## Crystals of space group Cm: formation energy, band gap and effective electron mass

The following values of formation energy, band gap and effective electron mass were calculated for 6 crystals of space group Cm with PBE, using Quantum ESPRESSO.

| crystal | formation energy (eV/atom) | band gap (eV) | electron mass (mₑ) |
|---|---|---|---|
| La3ScO6 | -3.37 | 3.09 | 0.770 |
| ScAlN2 | -1.52 | 2.92 | 1.186 |
| Y2ScInN4 | -1.23 | 1.00 | 0.383 |
| AlGa4As4P | -0.39 | 0.72 | 0.047 |
| Sc5GaN6 | -1.54 | 1.05 | 0.540 |
| Na5Sb5P6H2 | -0.08 | 0.44 | 0.443 |

- La3ScO6 shows the largest band gap, 3.09 eV, while Na5Sb5P6H2 shows the smallest band gap, 0.44 eV.
- Where the band gap is larger, the formation energy is usually lower.
- The tendency does not hold for ScAlN2 and Sc5GaN6. The band gap of ScAlN2 is larger, 2.92 eV against 1.05 eV, but its formation energy, -1.52 eV/atom, is higher than that of Sc5GaN6, -1.54 eV/atom.